## Values of transverse speed of sound, shear modulus and mean nearest-neighbour distance for crystals of space group Pa-3

With r2SCAN in VASP, the transverse speed of sound, shear modulus and mean nearest-neighbour distance were calculated for 9 crystals of space group Pa-3, and the table collects the results.

| crystal | transverse speed of sound (km/s) | shear modulus (GPa) | mean nearest-neighbour distance (Å) |
|---|---|---|---|
| PtTe2 | 1.686 | 28.9 | 2.74 |
| AlSb | 2.853 | 37.1 | 2.64 |
| NiTe2 | 2.158 | 37.1 | 2.64 |
| PdSe2 | 1.478 | 15.6 | 2.47 |
| AlAs | 3.531 | 49.9 | 2.41 |
| SnO2 | 3.913 | 115.7 | 2.08 |
| RuO2 | 4.593 | 164.1 | 1.98 |
| GeO2 | 5.096 | 173.7 | 1.92 |
| SiO2 | 7.336 | 244.6 | 1.82 |

The mean nearest-neighbour distance of PtTe2, 2.74 Å, is the largest in the table, and that of SiO2, 1.82 Å, is the smallest. A higher shear modulus mostly goes with a smaller mean nearest-neighbour distance. A counterexample is AlSb, whose shear modulus of 37.1 GPa is higher than the 15.6 GPa of PdSe2, while its mean nearest-neighbour distance, 2.64 Å, is larger than the 2.47 Å found for PdSe2.